Volume per atom, lattice parameter c and band gap calculated for crystals of space group C2/c that contain antimony

For 7 crystals of space group C2/c that contain antimony, the volume per atom, lattice parameter c and band gap are given in the following table. The values were obtained from calculations with PBEsol in Quantum ESPRESSO.

```json
[
  {"crystal": "SbO2", "volume per atom (Å³)": 12.85, "c (Å)": 5.412, "band gap (eV)": 2.22},
  {"crystal": "BiSbO4", "volume per atom (Å³)": 13.06, "c (Å)": 5.495, "band gap (eV)": 2.69},
  {"crystal": "FeSbO2F2", "volume per atom (Å³)": 13.13, "c (Å)": 5.513, "band gap (eV)": 0.66},
  {"crystal": "KSbO2", "volume per atom (Å³)": 18.37, "c (Å)": 5.631, "band gap (eV)": 1.84},
  {"crystal": "ScSbS2", "volume per atom (Å³)": 22.96, "c (Å)": 6.306, "band gap (eV)": 0.00},
  {"crystal": "PdSb2", "volume per atom (Å³)": 24.63, "c (Å)": 6.780, "band gap (eV)": 0.00},
  {"crystal": "KSbS2", "volume per atom (Å³)": 28.35, "c (Å)": 6.854, "band gap (eV)": 1.33}
]
```

Of all crystals in the table, KSbS2 has the largest volume per atom, 28.35 Å³, while SbO2 has the smallest volume per atom, 12.85 Å³. Without exception, each crystal takes the same place in the order by lattice parameter c as in the order by volume per atom. The 4 crystals that contain oxygen have a mean volume per atom of 14.35 Å³. For the others, a mean of 25.31 Å³ is found.